## Results for point defects in crystals that contain nitrogen, change in volume per atom, distance to the site's neighbours and substitution energy

Here are change in volume per atom, distance to the site's neighbours and substitution energy for 11 point defects in crystals that contain nitrogen. Every value was calculated with PET-OMat-S, using UPET 0.3.1.

| crystal | crystal structure | defect | change in volume (%) | mean distance to neighbours (Å) | substitution energy (eV) |
|---|---|---|---|---|---|
| Al2GaIn3N6 | P3m1 | Zn-doped, cell of 36 atoms | −1.817 | 2.04 | 0.2 |
| Hf5VC2N4 | Cm | Ta-doped, cell of 36 atoms | −0.122 | 2.24 | 1.7 |
| Ti3MoCN3 | Amm2 | W-doped, cell of 32 atoms | 0.132 | 2.16 | 0.4 |
| Ga2InN3 | P3m1 | Cd-doped, cell of 36 atoms | 0.238 | 2.19 | 1.8 |
| CaPdBN | P4/nmm | Sr-doped, cell of 64 atoms | 0.586 | 2.70 | 0.3 |
| Ga4PN3 | P3m1 | Mg-doped, cell of 32 atoms | 0.646 | 2.07 | −1.0 |
| ZrWN2 | P-6m2 | B-doped, cell of 32 atoms | 0.957 | 2.22 | 1.2 |
| CdCN2 | R-3m | Al-doped, cell of 64 atoms | 1.778 | 1.73 | 2.2 |
| YSc2In2N5 | R-3m | Pb-doped, cell of 30 atoms | 1.785 | 2.45 | 2.2 |
| Zn2PN3 | Cmc2_1 | Ge-doped, cell of 36 atoms | 1.889 | 1.86 | 2.2 |
| SiGeSnN4 | Pm | Sb-doped, cell of 28 atoms | 2.110 | 2.00 | 2.6 |

Of all entries, Sb-doped SiGeSnN4 shows the highest substitution energy, 2.6 eV, and Mg-doped Ga4PN3 the lowest, −1.0 eV. By and large, the substitution energy is higher for crystals whose change in volume per atom is larger. An exception shows up with Mg-doped Ga4PN3, whose change in volume per atom of 0.646 % is larger than that of Ta-doped Hf5VC2N4 (−0.122 %). Its substitution energy, −1.0 eV, is nonetheless lower than the 1.7 eV of Ta-doped Hf5VC2N4. The same thing happens with B-doped ZrWN2 and Cd-doped Ga2InN3. Although B-doped ZrWN2 has a larger change in volume per atom (0.957 % vs. 0.238 %), its substitution energy is lower, with 1.2 eV for B-doped ZrWN2 against 1.8 eV for Cd-doped Ga2InN3.

Energies refer to neutral defects, with atoms exchanged with the pure elements.